Table of density of states near the Fermi level and maximum shift of a host atom, point defects in crystals that contain silver

The table gives density of states near the Fermi level and maximum shift of a host atom of 7 point defects in crystals that contain silver. These are calculated values, obtained with PBE in Quantum ESPRESSO 7.5.

```
crystal	crystal structure	defect	DOS within 0.4 eV of the Fermi level (states/eV per atom)	max. shift of a host atom (Å)
In2Ag	I4/mcm	In vacancy, cell of 23 atoms	0.43	0.16
Al2AgPd	Heusler	Ag vacancy, cell of 31 atoms	0.23	0.16
AlAgRhRu	F-43m	Al-on-Ru antisite, cell of 32 atoms	0.97	0.15
Sr2AgAuP2	P-6m2	P-on-Ag antisite, cell of 24 atoms	0.13	0.08
KAgMo2C2	P-6m2	C vacancy, cell of 23 atoms	0.67	0.08
CaAg	Cmcm	Ag vacancy, cell of 23 atoms	0.59	0.06
Ag	fcc	Ag vacancy, cell of 26 atoms	0.27	0.03
```

The density of states near the Fermi level does not follow the maximum shift of a host atom in any clear way in this set. The Al-on-Ru antisite in AlAgRhRu has the highest density of states near the Fermi level in the table, at 0.97 states/eV per atom. The P-on-Ag antisite in Sr2AgAuP2 has the lowest, at 0.13 states/eV per atom.